The table below lists substitution energy and gap between filled and empty levels for 8 point defects in crystals that contain tellurium, all calculated with r2SCAN in the unnamed code.

\begin{tabular}{lrrrr}
\hline
crystal & crystal structure & defect & substitution energy (eV) & gap between filled and empty levels (eV) \\
\hline
HgTe & zinc blende & Co-doped, cell of 32 atoms & 0.4 & 0.000 \\
Mg2InAgTe4 & I-42m & Sc-doped, cell of 40 atoms & -1.7 & 1.795 \\
ZnCdTe2 & Cm & Sb-doped, cell of 32 atoms & 2.5 & 0.621 \\
MgZn5Te3S3 & Pm & Ga-doped, cell of 24 atoms & 1.5 & 0.000 \\
BeTe & zinc blende & S-doped, cell of 54 atoms & -0.9 & 2.354 \\
NbAu3Te4 & P-43m & Se-doped, cell of 32 atoms & -0.2 & 1.151 \\
ZnHg2Te3 & C2 & Ag-doped, cell of 24 atoms & 0.6 & 0.000 \\
Cd4Te3Se & Pm & Ga-doped, cell of 32 atoms & 1.2 & 0.000 \\
\hline
\end{tabular}

If you compare crystals two at a time, the one with the larger gap between filled and empty levels mostly has the lower substitution energy. The tendency does not hold for Sb-doped ZnCdTe2 compared with Co-doped HgTe. Although the gap between filled and empty levels of Sb-doped ZnCdTe2 is larger, at 0.621 eV against 0.000 eV, its substitution energy of 2.5 eV is higher than the 0.4 eV of Co-doped HgTe.

All defects here are neutral. Their energies refer to atoms exchanged with the pure elements.